This table holds the calculated change in volume per atom and distance to the site's neighbours of 10 point defects in crystals that contain oxygen. The calculations were done in SevenNet 0.13.0 at the SevenNet-l3i5 level.

| crystal | crystal structure | defect | change in volume (%) | mean distance to neighbours (Å) |
|---|---|---|---|---|
| BaNb4O6 | P4/mmm | Sr-doped, cell of 44 atoms | −0.600 | 2.9247 |
| NbO | Pm-3m | F-doped, cell of 24 atoms | 0.599 | 2.1945 |
| Sr2HfSnO6 | C2/m | Pb-doped, cell of 40 atoms | 1.095 | 2.1564 |
| Zr2SeO3 | Pmm2 | V-doped, cell of 24 atoms | −1.896 | 2.0741 |
| BaTiFe2O6 | R3 | Sb-doped, cell of 40 atoms | 1.895 | 2.0383 |
| Ba2Zr7O16 | R-3 | Ta-doped, cell of 25 atoms | −1.353 | 2.0305 |
| MoSnO4 | I4_1md | W-doped, cell of 24 atoms | 0.431 | 2.0138 |
| BaSrTi2O6 | I4mm | V-doped, cell of 30 atoms | −0.539 | 1.9907 |
| Li3PO4 | Pmn2_1 | F-doped, cell of 32 atoms | 2.745 | 1.8341 |
| Ga4CdO7 | C2/c | Si-doped, cell of 24 atoms | −0.442 | 1.6649 |

Looking at the distance to the site's neighbours column, the values range from 1.6649 Å for Si-doped Ga4CdO7 up to 2.9247 Å for Sr-doped BaNb4O6. The distance to the site's neighbours does not follow the change in volume per atom in any clear way in this set.